## Zirconium-doped crystals: computed change in volume per atom, distance to the site's neighbours and substitution energy

We calculate the change in volume per atom, distance to the site's neighbours and substitution energy of 13 zirconium-doped crystals with PET-OMAD-S, using UPET 0.3.1, and collect the results in the table below.

| crystal | crystal structure | defect | change in volume (%) | mean distance to neighbours (Å) | substitution energy (eV) |
|---|---|---|---|---|---|
| MoP2 | Cmc2_1 | Zr-doped, cell of 36 atoms | 1.75 | 2.566 | -0.4 |
| TiTaCN | P4/mmm | Zr-doped, cell of 32 atoms | 1.48 | 2.233 | 0.3 |
| TiAlCu2 | Heusler | Zr-doped, cell of 32 atoms | 1.46 | 2.669 | -0.1 |
| TiPd2 | I4/mmm | Zr-doped, cell of 27 atoms | 1.45 | 2.904 | -0.2 |
| W4Si5Ge3 | Cm | Zr-doped, cell of 36 atoms | 1.44 | 2.714 | -0.6 |
| TaNbVC3 | P3m1 | Zr-doped, cell of 24 atoms | 1.15 | 2.256 | -0.8 |
| HfTiGa2As2 | C2 | Zr-doped, cell of 36 atoms | 1.02 | 2.874 | -0.5 |
| Ta2NbN3 | R32 | Zr-doped, cell of 24 atoms | 1.01 | 2.263 | -0.6 |
| NbC | rock salt | Zr-doped, cell of 32 atoms | 0.84 | 2.261 | -0.9 |
| TaN | P-62m | Zr-doped, cell of 36 atoms | 0.51 | 2.104 | -0.6 |
| Hf2TiC2N | I4mm | Zr-doped, cell of 30 atoms | 0.27 | 2.268 | 0.1 |
| HfTi4N5 | R-3m | Zr-doped, cell of 40 atoms | 0.13 | 2.228 | 0.0 |
| Hf | hcp | Zr-doped, cell of 36 atoms | 0.09 | 3.142 | 0.0 |

For these crystals, knowing the substitution energy tells us little about the distance to the site's neighbours. For the 3 crystals that contain niobium, the mean substitution energy is -0.8 eV, compared with -0.2 eV for the rest. The largest value of the substitution energy belongs to Zr-doped TiTaCN (0.3 eV) and the smallest to Zr-doped NbC (-0.9 eV). Each defect is neutral, and its energy takes the pure elements as the source and sink of the exchanged atoms.